**Table of gap between filled and empty levels and maximum atomic spin moment, point defects in crystals that contain boron**

The table gives gap between filled and empty levels and maximum atomic spin moment of 8 point defects in crystals that contain boron. These are calculated values, obtained with mBJ in VASP. Before these calculations, the structures were relaxed with r2SCAN.

| crystal | crystal structure | defect | gap between filled and empty levels (eV) | max. spin moment of an atom (μB) |
|---|---|---|---|---|
| B6PN5 | R3 | B-on-P antisite, cell of 48 atoms | 1.75 | 0.553 |
| RhBO3 | R-3c | Pt-doped, cell of 40 atoms | 0.00 | 0.539 |
| AlBO3 | R-3c | 4.17% P | 3.16 | 0.471 |
| B6O | R-3m | 12.5% N | 0.63 | 0.454 |
| BPO4 | I-4 | P interstitial, cell of 31 atoms | 4.65 | 0.412 |
| BN | wurtzite | B interstitial, cell of 49 atoms | 2.02 | 0.410 |
| B2PN | R3m | P vacancy, cell of 51 atoms | 1.77 | 0.406 |
| InBO3 | R-3c | In vacancy, cell of 39 atoms | 0.00 | 0.395 |

- No clear link between the maximum atomic spin moment and the gap between filled and empty levels appears in these results.
- The 3 crystals that contain phosphorus have a mean gap between filled and empty levels of 2.72 eV. The others average 1.16 eV.
- Compare the P interstitial in BPO4 and the P vacancy in B2PN. Maximum atomic spin moment: 0.412 μB and 0.406 μB, almost equal. Gap between filled and empty levels: 4.65 eV and 1.77 eV, clearly apart.